# Mean nearest-neighbour distance and density of crystals of space group R-3m

For this exercise I calculated the mean nearest-neighbour distance and density of 18 crystals of space group R-3m with CHGNet 0.3.0+D3(BJ), running the chgnet package, and collected the results in the table below. I did not calculate the mean atomic mass. It comes directly from the chemical formula.

| crystal | mean nearest-neighbour distance (Å) | mean atomic mass (u) | density (g/cm³) |
|---|---|---|---|
| Ta2Mo2O11 | 1.83 | 48.65 | 5.1 |
| LiAlO2 | 1.96 | 16.48 | 3.4 |
| LaSb5O12 | 2.03 | 52.21 | 6.2 |
| Li4TaCo3O8 | 2.04 | 32.09 | 5.9 |
| MgZnO2 | 2.11 | 30.42 | 5.3 |
| KNaF2 | 2.45 | 25.02 | 2.6 |
| LaOF | 2.47 | 57.97 | 6.1 |
| RbNaF2 | 2.50 | 36.61 | 3.6 |
| CsNaF2 | 2.59 | 48.47 | 4.2 |
| CdCl2 | 2.65 | 61.10 | 3.9 |
| Sr2NCl | 2.73 | 56.17 | 4.1 |
| Bi2S3 | 2.77 | 102.83 | 6.8 |
| MnBi2Te4 | 2.95 | 140.47 | 7.7 |
| Bi2Te2S | 3.00 | 141.04 | 7.7 |
| Sb2Te3 | 3.02 | 125.26 | 6.6 |
| Bi2Te2Se | 3.05 | 150.43 | 7.9 |
| Bi2TeI | 3.12 | 168.12 | 7.8 |
| K2BrCl | 3.18 | 48.39 | 2.4 |

A higher mean atomic mass tends to come with a larger mean nearest-neighbour distance here, although the pattern is not strict. Not every pair fits. The mean nearest-neighbour distance of CdCl2 is smaller than that of K2BrCl (2.65 Å against 3.18 Å), although the mean atomic mass of CdCl2 is higher (61.10 u against 48.39 u). I also find an exception in Ta2Mo2O11 and KNaF2. With a higher mean atomic mass than KNaF2 (48.65 u versus 25.02 u), Ta2Mo2O11 still has a smaller mean nearest-neighbour distance, 1.83 Å versus 2.45 Å.